Here are 13 crystals that contain lanthanum. The volume per atom and density in each row come from PET-OMAD-S calculations run in UPET 0.3.1.

```
crystal            volume per atom (Å³)  density (g/cm³)
CaLa2Zr (P-3m1)                   32.09             5.29
LaY4Mg5 (P4/mmm)                  27.21             3.76
La4Se3S (Pm-3m)                   26.75             6.40
LaCdGe (P6_3mc)                   25.06             7.15
La2Al3In (Pmm2)                   24.22             5.41
La2PN (R-3m)                      22.24             6.02
LaAgSO (P3m1)                     21.39             5.72
LaIrP (I4_1md)                    20.24             9.90
Li3LaAg4 (Im-3m)                  19.77             6.21
LaTiAl4 (P6/mmm)                  19.67             4.15
LaNi2Ge2 (I4/mmm)                 16.89             7.90
LaCN2Cl (P2_1/m)                  15.98             4.45
LaVO4 (I4_1/a)                    13.56             5.18
```

No clear link between the volume per atom and the density shows up in these rows. Density is the mean atomic mass divided by the volume per atom. With mass in u and volume in Å³, multiplying by 1.6605 gives g/cm³.